Computed electron affinity, band gap and ionisation energy for films that contain indium

For 10 films that contain indium, the table gives the electron affinity, band gap and ionisation energy as calculated with LDA in GPAW 26.7.0. Prior to these calculations, the structures were relaxed with PBE.

| crystal | crystal structure | film | electron affinity (eV) | band gap (eV) | ionisation energy (eV) |
|---|---|---|---|---|---|
| NaInF4(11-20) | R-3m | 3.9 Å | 4.2 | 4.65 | 8.82 |
| AlInS3(10-10) | R-3 | 3.7 Å | 4.8 | 1.76 | 6.53 |
| In2AsP(11-20) | R3m | 4.3 Å | 3.7 | 1.66 | 5.38 |
| GaInP2(100) | Pmn2_1 | 8.1 Å | 4.0 | 1.63 | 5.59 |
| GaInAsN(11-20) | P3m1 | 3.7 Å | 3.9 | 1.38 | 5.24 |
| GaInSb2(11-20) | R3m | 4.5 Å | 3.9 | 1.01 | 4.90 |
| In2SbAs(11-20) | P3m1 | 9.1 Å | 4.3 | 0.79 | 5.12 |
| InAs(110) | – | 11 Å, As at the surface | 4.4 | 0.52 | 4.96 |
| AlGaInAs3(11-20) | P3m1 | 6.2 Å | 4.8 | 0.46 | 5.25 |
| InTe(101) | I4/mcm | 11.0 Å | 4.5 | 0.43 | 4.93 |

A larger band gap mostly goes with a higher ionisation energy. One exception is GaInSb2(11-20), whose band gap (1.01 eV) is larger than that of AlGaInAs3(11-20) (0.46 eV) while its ionisation energy (4.90 eV) is lower than that of AlGaInAs3(11-20) (5.25 eV). In the table, the largest band gap belongs to NaInF4(11-20) (4.65 eV) and the smallest band gap to InTe(101) (0.43 eV).